### Densities of states near the Fermi level for a set of crystals of space group P-3m1

This table gives calculated values of densities of states near the Fermi level for 11 crystals of space group P-3m1. The calculations were done with PBEsol in Elk 10.4.9. These calculations start from crystal structures that had been relaxed with another method, namely r2SCAN. The mean atomic mass is fixed by the formula alone, so it does not depend on the calculations.

```
crystal   DOS within 0.2 eV of the Fermi level (states/eV per atom)  mean atomic mass (u)
CaZn2Sb2                                                       0.04                 82.87
Lu2MgC2                                                        0.05                 79.65
SrHg2As2                                                       0.08                127.73
GaAuS2                                                         0.31                 82.70
GaAuSe2                                                        0.37                106.16
In2PN                                                          0.41                 68.66
GaAuTe2                                                        0.45                130.47
SrCu2As2                                                       0.67                 72.91
ZnCu2O3                                                        0.70                 40.08
TiTaC                                                          0.88                 80.28
IrRu                                                           0.97                146.64
```

If you compare the mean atomic mass with the density of states near the Fermi level, you will not find any clear pattern here. The mean atomic mass of Lu2MgC2 is 79.65 u, very close to the 80.28 u of TiTaC. Their density of states near the Fermi level, on the other hand, is quite different, at 0.05 states/eV per atom and 0.88 states/eV per atom.